Below you'll find 11 films that contain tin with their ionisation energy, band gap and electron affinity. These are calculated values. The method was LDA, run in Quantum ESPRESSO. The structures were not relaxed with the method used here. That step was done with PBEsol.

```json
[
  {"crystal": "SnTe(001)", "crystal structure": "rock salt", "film": "9.4 Å", "ionisation energy (eV)": 4.33, "band gap (eV)": 0.171, "electron affinity (eV)": 4.2},
  {"crystal": "SiGeSn(100)", "crystal structure": "C2/m", "film": "18.6 Å, H-capped", "ionisation energy (eV)": 4.46, "band gap (eV)": 0.179, "electron affinity (eV)": 4.3},
  {"crystal": "CdSnSb2(11-20)", "crystal structure": "P3m1", "film": "9.2 Å", "ionisation energy (eV)": 4.81, "band gap (eV)": 0.272, "electron affinity (eV)": 4.5},
  {"crystal": "Sn2PbTe3(001)", "crystal structure": "–", "film": "10 Å, Sn at the surface", "ionisation energy (eV)": 4.55, "band gap (eV)": 0.297, "electron affinity (eV)": 4.3},
  {"crystal": "Si2Sn(010)", "crystal structure": "Imm2", "film": "18.4 Å, H-capped", "ionisation energy (eV)": 4.52, "band gap (eV)": 0.411, "electron affinity (eV)": 4.1},
  {"crystal": "Ti3Sn3Se2S10(110)", "crystal structure": "–", "film": "8 Å, Se at the surface", "ionisation energy (eV)": 6.27, "band gap (eV)": 0.505, "electron affinity (eV)": 5.8},
  {"crystal": "TiSnS4(110)", "crystal structure": "–", "film": "8 Å, S at the surface", "ionisation energy (eV)": 6.28, "band gap (eV)": 0.529, "electron affinity (eV)": 5.8},
  {"crystal": "SnO2(110)", "crystal structure": "rutile", "film": "16.8 Å", "ionisation energy (eV)": 7.71, "band gap (eV)": 0.683, "electron affinity (eV)": 7.0},
  {"crystal": "Si5Sn(11-20)", "crystal structure": "P3m1", "film": "7.9 Å, H-capped", "ionisation energy (eV)": 4.82, "band gap (eV)": 1.094, "electron affinity (eV)": 3.7},
  {"crystal": "Hf2Sn3O10(001)", "crystal structure": "–", "film": "8 Å, Hf at the surface", "ionisation energy (eV)": 5.41, "band gap (eV)": 1.621, "electron affinity (eV)": 3.8},
  {"crystal": "SnF2(101)", "crystal structure": "P4_12_12", "film": "8.6 Å", "ionisation energy (eV)": 6.17, "band gap (eV)": 3.370, "electron affinity (eV)": 2.8}
]
```

For band gap, SnF2(101) is at the top with 3.370 eV. SnTe(001) is at the bottom with 0.171 eV. Crystals with a higher ionisation energy mostly have a larger band gap as well. It is a tendency, not a strict rule. Ti3Sn3Se2S10(110) and Si5Sn(11-20) go against this. Ti3Sn3Se2S10(110) has the higher ionisation energy, 6.27 eV against 4.82 eV. Yet its band gap is smaller, 0.505 eV against 1.094 eV. TiSnS4(110) and SnF2(101) have nearly the same ionisation energy, 6.28 eV and 6.17 eV. Their band gap differs clearly, 0.529 eV against 3.370 eV.